**Crystals of the Cu3Au type: calculated Debye temperature and lattice parameter a**

We used CP2K with rev-vdW-DF2 to calculate the Debye temperature and lattice parameter a of 8 crystals of the Cu3Au type, and the table summarizes what came out. The mean atomic mass is not a result of the calculations but follows directly from the formula.

| crystal | mean atomic mass (u) | elastic Debye temperature (K) | a (Å) |
|---|---|---|---|
| LuAl3 | 64.0 | 415.0 | 4.1723 |
| Al3Rh | 46.0 | 392.7 | 3.8708 |
| Cu3Pt | 96.4 | 304.0 | 3.7269 |
| InIr3 | 172.9 | 294.6 | 3.9736 |
| LuGa3 | 96.0 | 264.1 | 4.1861 |
| LaIn3 | 120.8 | 217.1 | 4.7825 |
| Ag3Au | 130.1 | 208.6 | 4.1151 |
| LuIn3 | 129.9 | 190.3 | 4.5796 |

There is a general tendency for the mean atomic mass to be lower where the Debye temperature is higher. InIr3 and LaIn3 run against this tendency. Although the Debye temperature of InIr3 is higher, 294.6 K as against 217.1 K, its mean atomic mass (172.9 u) is higher than that of LaIn3 (120.8 u). The highest Debye temperature in the table belongs to LuAl3, at 415.0 K, while LuIn3 has the lowest, at 190.3 K.